This table gathers 6 crystals of space group R-3c and gives the lattice parameter c, formation energy, mean nearest-neighbour distance and minimum direct gap of each, as PBEsol+D3 predicts them in SIESTA.

| crystal | c (Å) | formation energy (eV/atom) | mean nearest-neighbour distance (Å) | minimum direct gap (eV) |
|---|---|---|---|---|
| LaAlO3 | 13.02 | -3.576 | 2.016 | 3.82 |
| Al2O3 | 12.96 | -3.181 | 1.858 | 6.03 |
| CaCO3 | 16.74 | -2.392 | 1.507 | 4.98 |
| LaAlS3 | 15.25 | -1.790 | 2.476 | 1.26 |
| In2O3 | 14.47 | -1.681 | 2.138 | 1.07 |
| LaAlSe3 | 15.90 | -1.393 | 2.614 | 0.70 |

The mean nearest-neighbour distance ranges from 1.507 Å for CaCO3 up to 2.614 Å for LaAlSe3. Crystals with a larger mean nearest-neighbour distance mostly have a smaller minimum direct gap. With a mean nearest-neighbour distance of 1.858 Å, Al2O3 outranks CaCO3 at 1.507 Å. Its minimum direct gap, however, comes out larger: 6.03 eV for Al2O3 against 4.98 eV for CaCO3.